**Crystals that contain boron: calculated bulk modulus, maximum zone-centre phonon frequency without LO shift and elastic constant C44**

The table below lists the bulk modulus, maximum zone-centre phonon frequency without LO shift and elastic constant C44 of 10 crystals that contain boron, all calculated with PET-MAD-S 1.6 in UPET.

```
crystal           bulk modulus (GPa)  max. phonon at Γ, no LO shift (cm⁻¹)  C44 (GPa)
Al2InBSb4 (P3m1)               53.93                                 518.5      24.68
InB3P4 (P-43m)                130.07                                 667.8      90.63
B2TeS2 (I4_1md)                72.27                                 751.3      64.78
GaB2P3 (P3m1)                 126.36                                 757.9      90.02
GaBSbN (P3m1)                  99.32                                 840.9      32.32
Na2AlBC2 (P-6m2)               99.37                                 989.2      33.57
Mg2VBO6 (R3)                  135.07                                1108.1      47.68
AlGa4BN6 (P3m1)               206.84                                1122.4      97.51
KLi2BN2 (I4/mmm)               61.04                                1708.2      23.38
Ca3BBr3N2 (R32)                20.53                                1744.1      11.05
```

The highest bulk modulus in the table belongs to AlGa4BN6, at 206.84 GPa, and the lowest to Ca3BBr3N2, at 20.53 GPa. As a rule, though not a strict one, the crystals with a higher bulk modulus are also those with a higher elastic constant C44. One exception is Na2AlBC2 compared with B2TeS2. Although the bulk modulus of Na2AlBC2 is higher, at 99.37 GPa against 72.27 GPa, its elastic constant C44 of 33.57 GPa is lower than the 64.78 GPa of B2TeS2. Averaged over the 3 crystals that contain gallium, the bulk modulus comes to 144.17 GPa. For the remaining crystals the mean is 81.75 GPa.